### Calculated density, formation energy and mean nearest-neighbour distance for crystals of space group P-3m1 that contain rhodium

We calculated the density, formation energy and mean nearest-neighbour distance of 7 crystals of space group P-3m1 that contain rhodium with PBEsol, using VASP 6.6.1. The table collects the results.

<table>
<tr><th>crystal</th><th>density (g/cm³)</th><th>formation energy (eV/atom)</th><th>mean nearest-neighbour distance (Å)</th></tr>
<tr><td>Rb2LiRhF6</td><td>4.30</td><td>-2.4013</td><td>2.1772</td></tr>
<tr><td>Li2AlRhO4</td><td>4.03</td><td>-1.8402</td><td>1.8229</td></tr>
<tr><td>Rb2LiRhCl6</td><td>3.30</td><td>-1.5090</td><td>2.5638</td></tr>
<tr><td>Rb2LiRhBr6</td><td>4.31</td><td>-1.3496</td><td>2.7109</td></tr>
<tr><td>Al3CoRh2</td><td>7.61</td><td>-0.9157</td><td>2.5068</td></tr>
<tr><td>TiNb3Al2Rh6</td><td>9.34</td><td>-0.6090</td><td>2.5549</td></tr>
<tr><td>RhIr</td><td>17.68</td><td>0.0568</td><td>2.6782</td></tr>
</table>

The formation energy ranges from -2.4013 eV/atom for Rb2LiRhF6 up to 0.0568 eV/atom for RhIr. Crystals with a higher formation energy mostly have a higher density too. Compare Rb2LiRhCl6 and Rb2LiRhF6. The formation energy of Rb2LiRhCl6 is higher, -1.5090 eV/atom against -2.4013 eV/atom, but its density is lower: 3.30 g/cm³ against 4.30 g/cm³. In Rb2LiRhF6 -2.4013 eV/atom, Rb2LiRhCl6 -1.5090 eV/atom, Rb2LiRhBr6 -1.3496 eV/atom, one element moves down its group and the formation energy increases step by step. Of the crystals here, 4 contain lithium. The formation energy averages -1.7750 eV/atom among them and -0.4893 eV/atom among the rest.